Table of elastic constant C44, volume per atom, minimum optical phonon frequency and longitudinal speed of sound for crystals that contain platinum

Listed here are 12 crystals that contain platinum together with their elastic constant C44, volume per atom, minimum optical phonon frequency and longitudinal speed of sound, which were obtained from PET-OMAD-S calculations in UPET.

```
crystal,C44 (GPa),volume per atom (Å³),min. optical phonon at Γ (cm⁻¹),longitudinal speed of sound (km/s)
Cu2AgPt (R-3m),45,13.7,34.4,4.3
AgPt3 (Cu3Au type),89,15.3,122.8,4.0
Al3CuPt (P3m1),59,15.3,108.9,5.3
Ag5Pt3 (R-3m),37,15.8,81.0,4.0
Al2Pt (antifluorite),53,17.1,239.5,4.9
HfPtSi (half-Heusler),70,18.4,181.2,4.4
LaPt2 (cubic Laves),67,19.6,48.0,3.8
LaZnGaPt (R3m),26,20.7,94.6,3.5
Hg2Pt (P4/mmm),31,21.7,48.6,3.0
PtSn3SeS7 (R3m),24,22.8,55.3,3.6
PtPbTeSe (R3m),18,24.2,43.4,2.8
YPtBi (half-Heusler),47,24.5,112.6,3.7
```

Across the table, the elastic constant C44 ranges from 18 GPa for PtPbTeSe to 89 GPa for AgPt3. There is a general tendency for the longitudinal speed of sound to be higher where the elastic constant C44 is higher. Compared with Al2Pt, AgPt3 has a higher elastic constant C44 (89 GPa vs. 53 GPa) and still a lower longitudinal speed of sound (4.0 km/s vs. 4.9 km/s), contrary to the trend. Another exception concerns LaPt2 and Cu2AgPt: LaPt2 has the higher elastic constant C44 of the two (67 GPa versus 45 GPa), yet its longitudinal speed of sound (3.8 km/s) is lower than that of Cu2AgPt (4.3 km/s).